### Mean nearest-neighbour distance and density of crystals of space group Pnma

Below are mean nearest-neighbour distance and density of 8 crystals of space group Pnma, calculated with PET-OMat-S using UPET. Unlike the other columns, the mean atomic mass needs no calculation beyond the formula.

```json
[
  {"crystal": "BaH2", "mean nearest-neighbour distance (Å)": 2.68, "density (g/cm³)": 4.109, "mean atomic mass (u)": 46.45},
  {"crystal": "SrH2", "mean nearest-neighbour distance (Å)": 2.48, "density (g/cm³)": 3.319, "mean atomic mass (u)": 29.88},
  {"crystal": "Al3Ni", "mean nearest-neighbour distance (Å)": 2.44, "density (g/cm³)": 3.949, "mean atomic mass (u)": 34.91},
  {"crystal": "CaH2", "mean nearest-neighbour distance (Å)": 2.29, "density (g/cm³)": 1.962, "mean atomic mass (u)": 14.03},
  {"crystal": "SrRuO3", "mean nearest-neighbour distance (Å)": 2.11, "density (g/cm³)": 6.319, "mean atomic mass (u)": 47.34},
  {"crystal": "La2TiO5", "mean nearest-neighbour distance (Å)": 2.09, "density (g/cm³)": 5.364, "mean atomic mass (u)": 50.71},
  {"crystal": "YCrO3", "mean nearest-neighbour distance (Å)": 2.06, "density (g/cm³)": 5.513, "mean atomic mass (u)": 37.78},
  {"crystal": "Co3B", "mean nearest-neighbour distance (Å)": 2.03, "density (g/cm³)": 8.325, "mean atomic mass (u)": 46.90}
]
```

The largest mean nearest-neighbour distance in the table belongs to BaH2, at 2.68 Å, and the smallest to Co3B, at 2.03 Å. As a rule, the entries with a larger mean nearest-neighbour distance are those with a lower density.

BaH2 and CaH2 go against this: BaH2 has the larger mean nearest-neighbour distance of the two (2.68 Å against 2.29 Å), yet its density is higher, 4.109 g/cm³ against 1.962 g/cm³. The series CaH2 2.29 Å, SrH2 2.48 Å, BaH2 2.68 Å replaces one element by the next one down its group. The mean nearest-neighbour distance grows at each step.